**Minimum direct gaps for a set of crystals of three elements**

Here we consider 11 crystals of three elements and report their minimum direct gaps, which were calculated at the HSE06@PBE level with GPAW 26.7.0. The structures used here had previously been relaxed with PBEsol. The mean atomic mass simply reflects the formula of each crystal and is not a calculated result.

| crystal | structure | minimum direct gap (eV) | mean atomic mass (u) |
|---|---|---|---|
| RbLiSe | P4/nmm | 3.4 | 57 |
| RbNaO | P4/nmm | 2.3 | 41 |
| Ba2Nb2O7 | Cmc2_1 | 4.5 | 52 |
| Ba2CaF6 | P-3m1 | 8.7 | 48 |
| Sr2HgN2 | I4/mmm | 1.9 | 81 |
| BaCa2As2 | P-3m1 | 2.3 | 73 |
| BaSr4O5 | Immm | 4.1 | 57 |
| TaO2F | P4_2/mmc | 4.4 | 58 |
| CaSiO3 | R-3c | 5.6 | 23 |
| BaCO3 | Pnma | 6.4 | 39 |
| Ge2N2O | Imm2 | 4.5 | 38 |

The mean atomic mass and the minimum direct gap broadly move in opposite directions: where the mean atomic mass is higher, the minimum direct gap is usually smaller. An example of an exception is provided by TaO2F and RbNaO. The mean atomic mass is higher for TaO2F (58 u) than for RbNaO (41 u), but the minimum direct gap is larger for TaO2F, at 4.4 eV against 2.3 eV. Another exception is found in Ba2CaF6 and Ge2N2O. Here Ba2CaF6 has the higher mean atomic mass, 48 u against 38 u for Ge2N2O, while its minimum direct gap of 8.7 eV is larger than that of Ge2N2O, which is 4.5 eV. Among these crystals, Ba2CaF6 has the largest minimum direct gap, at 8.7 eV, while Sr2HgN2 has the smallest, at 1.9 eV.